## Effective electron mass and minimum direct gap of selected crystals of space group R3

Using VASP 6.6.1 at the PBE level, the effective electron mass and minimum direct gap were obtained for 18 crystals of space group R3. They are listed below. The geometries used here come from relaxations with PBEsol. The mean atomic mass is not a calculated result. It follows from the formula.

| crystal | mean atomic mass (u) | electron mass (mₑ) | minimum direct gap (eV) |
|---|---|---|---|
| ZnCdSi2Se6 | 71 | 0.09 | 0.62 |
| AlGaIn2S6 | 52 | 0.11 | 1.22 |
| ZnCdSn2O6 | 51 | 0.18 | 1.44 |
| Ge3Sn3N8 | 49 | 0.13 | 0.73 |
| Ga3In3WO12 | 49 | 0.28 | 2.45 |
| Ga5InN6 | 46 | 0.14 | 1.40 |
| HfZn2SiO6 | 43 | 0.36 | 3.70 |
| AlGaIn2O6 | 42 | 0.23 | 2.40 |
| ScGa5N6 | 40 | 0.21 | 2.25 |
| ScGa2InO6 | 40 | 0.30 | 3.01 |
| AlGa5N6 | 38 | 0.20 | 2.30 |
| CdPO3 | 38 | 1.44 | 1.65 |
| Zn2SiSnO6 | 37 | 0.26 | 2.55 |
| InNi2PO6 | 36 | 0.35 | 1.17 |
| KNaNb2O6 | 34 | 0.69 | 2.25 |
| MgZnGe2O6 | 33 | 0.28 | 3.10 |
| ZnCdSi2O6 | 33 | 0.32 | 3.24 |
| Mg2VBO6 | 21 | 2.89 | 3.04 |

- Where the effective electron mass is larger, the mean atomic mass is mostly lower.
- Compare HfZn2SiO6 with Zn2SiSnO6: the effective electron mass is 0.36 mₑ and 0.26 mₑ respectively, so HfZn2SiO6 has the larger effective electron mass, yet its mean atomic mass is higher (43 u against 37 u).
- Of all the entries, Mg2VBO6 has the largest effective electron mass, at 2.89 mₑ. The smallest is that of ZnCdSi2Se6, at 0.09 mₑ.